# Table: work function and density of states near the Fermi level for films with (111) faces

We calculate work function and density of states near the Fermi level for 15 films with (111) faces with r2SCAN, using GPAW, and list them below. A prior relaxation with PBEsol supplies the structures used here.

```
crystal,crystal structure,film,work function (eV),DOS within 0.2 eV of the Fermi level (states/eV per atom)
Ag(111),fcc,18.7 Å,4.4,0.262
Au(111),fcc,21.2 Å,5.2,0.279
Cu(111),fcc,10.3 Å,4.8,0.298
NiSi2(111),fluorite,15.6 Å,4.7,0.305
CoSi2(111),fluorite,15.3 Å,5.2,0.447
IrSi2(111),–,"10 Å, Si at the surface",5.2,0.550
SrBi3(111),Cu3Au type,14.4 Å,3.6,0.572
IrRu2Ge3(111),–,"14 Å, Ir at the surface",5.6,0.834
Ir(111),fcc,19.9 Å,5.5,0.999
Nb(111),bcc,12.3 Å,3.8,1.052
Ir2Ru3(111),–,"11 Å, Ir at the surface",5.3,1.067
Mo(111),bcc,5.4 Å,4.0,1.134
Rh(111),–,"11 Å, Rh at the surface",5.1,1.474
Zr(111),–,"10 Å, Zr at the surface",4.3,1.515
Pd(111),fcc,11.2 Å,5.2,2.078
```

Of all entries, Pd(111) has the highest density of states near the Fermi level, 2.078 states/eV per atom, and Ag(111) the lowest, 0.262 states/eV per atom. The table shows no consistent connection between work function and density of states near the Fermi level. Crystals that contain silicon (3 in the table) average 0.434 states/eV per atom in density of states near the Fermi level, against 0.964 states/eV per atom for the others.